**Films that contain arsenic compared by ionisation energy and minimum direct gap**

Below are r2SCAN values of ionisation energy and minimum direct gap for 8 films that contain arsenic, obtained with the unnamed plane-wave code.

| crystal | crystal structure | film | ionisation energy (eV) | minimum direct gap (eV) |
|---|---|---|---|---|
| GaInAsN(11-20) | – | 7 Å, As at the surface | 4.8 | 0.46 |
| LaAs2(001) | P2_1/c | 10.2 Å | 3.6 | 0.63 |
| Ga2BSbAs2(11-20) | P3m1 | 9.7 Å | 5.0 | 1.08 |
| Al4Sb3As(11-20) | R3m | 10.7 Å | 5.2 | 1.25 |
| In2AsP(110) | I-42d | 8.6 Å | 5.3 | 1.38 |
| ZnAl4As4Se(11-20) | R3m | 8.0 Å | 5.7 | 1.76 |
| In5AsP4(11-20) | R3m | 4.2 Å | 5.6 | 2.15 |
| ZnInAsSe(11-20) | R3m | 4.2 Å | 5.6 | 2.25 |

The minimum direct gap ranges from 0.46 eV for GaInAsN(11-20) to 2.25 eV for ZnInAsSe(11-20). Where the ionisation energy is higher, the minimum direct gap is usually larger too. Compared with ZnInAsSe(11-20), ZnAl4As4Se(11-20) has a higher ionisation energy, 5.7 eV against 5.6 eV, but a smaller minimum direct gap, 1.76 eV against 2.25 eV.